We computed Young's moduli with LDA in VASP for 8 crystals of space group Immm, and the table gives the results. The mean atomic mass simply comes from the formula and is not an output of the calculations.

| crystal | mean atomic mass (u) | Young's modulus (GPa) |
|---|---|---|
| MgAg2 | 80.02 | 76.2 |
| TaNb2CN2 | 67.80 | 425.8 |
| Hf2GeSnO8 | 56.36 | 273.2 |
| SiGeSn2O8 | 38.84 | 309.6 |
| Mg4HgO5 | 37.78 | 204.0 |
| Mg4CdO5 | 28.96 | 260.7 |
| Mg4ZnO5 | 24.26 | 299.0 |
| CaMg4O5 | 21.73 | 281.0 |

There is no obvious pattern linking the mean atomic mass to the Young's modulus in these results.